## Crystals that contain iridium: calculated density and volume per atom

For 15 crystals that contain iridium, the density and volume per atom were calculated with VASP 6.6.1 at the PBE level. The results are given in the table. Unlike the other quantities, the mean atomic mass follows from the composition alone and was not obtained from the calculations.

| crystal | density (g/cm³) | mean atomic mass (u) | volume per atom (Å³) |
|---|---|---|---|
| PtIr2 (P4/mmm) | 20.2 | 193.17 | 15.9 |
| Ir4Ru (P6_3/mmc) | 20.1 | 173.99 | 14.4 |
| Al6Ir (Im-3m) | 3.3 | 50.59 | 25.7 |
| IrO2 (P4_2/mnm) | 11.1 | 74.74 | 11.2 |
| Al6Ir (R-3) | 5.5 | 50.59 | 15.2 |
| GaIr3 (Cmmm) | 18.4 | 161.60 | 14.6 |
| IrO (R-3m) | 15.5 | 104.11 | 11.1 |
| TbIr2P (P4/mmm) | 12.0 | 143.59 | 19.9 |
| GaIr2 (fluorite) | 15.4 | 151.39 | 16.3 |
| GaIr5 (P-3m1) | 19.7 | 171.80 | 14.5 |
| TlPdIr (P-62m) | 15.0 | 167.67 | 18.6 |
| HfIr2 (P4/nmm) | 18.0 | 187.64 | 17.4 |
| MgIr2H2 (I4/mmm) | 11.1 | 82.15 | 12.2 |
| RhIr2 (P-3m1) | 18.6 | 162.45 | 14.5 |
| RhIr2 (CdI2 type) | 18.8 | 162.45 | 14.4 |

The volume per atom ranges from 11.1 Å³ for IrO to 25.7 Å³ for Al6Ir (Im-3m). Within this table, the volume per atom shows no recognisable trend with the density. Densities are calculated by dividing the mean atomic mass, in u, by the volume per atom, in Å³, and multiplying the quotient by 1.6605 to obtain g/cm³.